## Computed mean nearest-neighbour distance and Fermi velocity of crystals that contain lithium

For 12 crystals that contain lithium the mean nearest-neighbour distance and Fermi velocity were computed with revPBE, using SIESTA 5.4.2, and the results are listed below.

| crystal | structure | mean nearest-neighbour distance (Å) | mean Fermi velocity (×10⁵ m/s) |
|---|---|---|---|
| LiPd3 | Cu3Au type | 2.766 | 3.01 |
| LiAl | Fd-3m | 2.771 | 5.50 |
| Li3Au | Cu3Au type | 2.829 | 6.86 |
| Li3Au | Fm-3m | 2.740 | 7.27 |
| Li3Cd | Fm-3m | 2.881 | 7.90 |
| Li3Hg | Fm-3m | 2.803 | 8.49 |
| LiAg | CsCl type | 2.790 | 9.21 |
| LiAl | P4/mmm | 2.759 | 10.76 |
| LiAl2Pd | Heusler | 2.664 | 10.83 |
| LiZn | CsCl type | 2.667 | 10.88 |
| LiHg | CsCl type | 2.855 | 12.20 |
| LiBi | P4/mmm | 3.230 | 12.38 |

Looking at the Fermi velocity, the range runs from 3.01 ×10⁵ m/s for LiPd3 up to 12.38 ×10⁵ m/s for LiBi. In this table there is no clear relation between the mean nearest-neighbour distance and the Fermi velocity.